Each row of the table is one of 16 crystals of space group C2/c. The columns give the maximum atomic spin moment and volume per atom. These are results of PBE+U calculations in VASP.

<table>
<tr><th>crystal</th><th>max. spin moment of an atom (μB)</th><th>volume per atom (Å³)</th></tr>
<tr><td>KGdW2O8</td><td>6.84</td><td>14.2</td></tr>
<tr><td>KFeNiF6</td><td>4.42</td><td>15.6</td></tr>
<tr><td>NaFe2SnF9</td><td>4.41</td><td>13.9</td></tr>
<tr><td>MnFeCoO4</td><td>4.29</td><td>11.1</td></tr>
<tr><td>Al2CdFe2O7</td><td>4.20</td><td>13.5</td></tr>
<tr><td>Ba2FeO3</td><td>3.63</td><td>18.0</td></tr>
<tr><td>Co2Si2O7</td><td>3.09</td><td>11.7</td></tr>
<tr><td>K3CrGe2O7</td><td>2.92</td><td>18.1</td></tr>
<tr><td>CsRb3Co2O5</td><td>2.88</td><td>20.9</td></tr>
<tr><td>K4Cr2O5</td><td>2.79</td><td>19.2</td></tr>
<tr><td>TiCoBi2O6</td><td>2.71</td><td>12.8</td></tr>
<tr><td>Na2CoNiO3</td><td>2.61</td><td>12.6</td></tr>
<tr><td>ZnNi4O7</td><td>2.01</td><td>12.3</td></tr>
<tr><td>CaV2Al2O7</td><td>1.88</td><td>14.0</td></tr>
<tr><td>ZnNiSi2O6</td><td>1.81</td><td>11.2</td></tr>
<tr><td>KNaVO3</td><td>1.04</td><td>14.6</td></tr>
</table>

The maximum atomic spin moment ranges from 1.04 μB for KNaVO3 to 6.84 μB for KGdW2O8. There is no clear link between the volume per atom and the maximum atomic spin moment in this set. MnFeCoO4 (11.1 Å³) and ZnNiSi2O6 (11.2 Å³) are close in volume per atom. In maximum atomic spin moment they are far apart, at 4.29 μB and 1.81 μB.